# Data brief: maximum atomic spin moment and maximum gap near the Fermi level of point defects in crystals that contain tellurium

For each of 8 point defects in crystals that contain tellurium, the table gives the maximum atomic spin moment and maximum gap near the Fermi level as calculated with HSEsol in VASP. Each structure had first been relaxed with PBE.

| crystal | crystal structure | defect | max. spin moment of an atom (μB) | max. gap near the Fermi level (eV) |
|---|---|---|---|---|
| MnHgTe2 | P-4m2 | In-doped, cell of 32 atoms | 4.391 | 1.0 |
| MgCdTe2 | P3m1 | Bi-doped, cell of 36 atoms | 0.361 | 1.0 |
| CrSiTe3 | – | Cr-on-Si antisite, sheet, cell of 30 atoms | 3.453 | 0.7 |
| Al2TeSe | – | Pb-doped, sheet, cell of 36 atoms | 0.118 | 1.2 |
| Sb2TeSe2 | – | Br-doped, sheet, cell of 35 atoms | 0.030 | 0.7 |
| Bi2Te2Se | – | Bi-on-Te antisite, sheet, cell of 35 atoms | 0.265 | 0.9 |
| Ga2TeSe | – | Ga-on-Se antisite, sheet, cell of 36 atoms | 0.151 | 0.9 |
| CaTe | rock salt | Cu interstitial, cell of 33 atoms | 0.036 | 1.8 |

No clear link between the maximum gap near the Fermi level and the maximum atomic spin moment appears in these data.